**Calculated gap between filled and empty levels, defect formation energy and maximum shift of a host atom of point defects in crystals that contain germanium**

We calculated the gap between filled and empty levels, defect formation energy and maximum shift of a host atom of 7 point defects in crystals that contain germanium with PBEsol, using the unnamed plane-wave code, and collected the results in the table.

| crystal | crystal structure | defect | gap between filled and empty levels (eV) | defect formation energy (eV) | max. shift of a host atom (Å) |
|---|---|---|---|---|---|
| Ge2TeS | Cm | Te vacancy, −2% biaxial strain in the (100) plane, cell of 35 atoms | 0.00 | 2.12 | 1.2 |
| Si15Ge | Cm | Si vacancy (site 8 of 15), cell of 47 atoms | 0.00 | 2.75 | 0.6 |
| BeCdGe2As4 | I-4 | Ge-on-As antisite, cell of 32 atoms | 0.00 | 0.77 | 0.1 |
| Si2Ge3Sn | P3m1 | Sn-on-Ge antisite (site 2 of 6), cell of 48 atoms | 0.00 | 0.20 | 0.2 |
| Ge | P6_3/mmc | F interstitial, cell of 49 atoms | 0.00 | -2.24 | 0.0 |
| Si2Ge | P3m1 | Si vacancy (site 6 of 8), cell of 47 atoms | 0.19 | 2.59 | 0.9 |
| Si3Ge | P3m1 | Si-on-Ge antisite (site 3 of 3), cell of 48 atoms | 0.19 | 0.08 | 0.0 |

In most cases a crystal with a larger maximum shift of a host atom than another also has a higher defect formation energy. An exception is the Te vacancy in Ge2TeS: its maximum shift of a host atom is larger than that of the Si vacancy in Si15Ge (1.2 Å against 0.6 Å), yet its defect formation energy is lower (2.12 eV against 2.75 eV).

Each defect is neutral, and any atom added or removed comes from or goes to the pure element.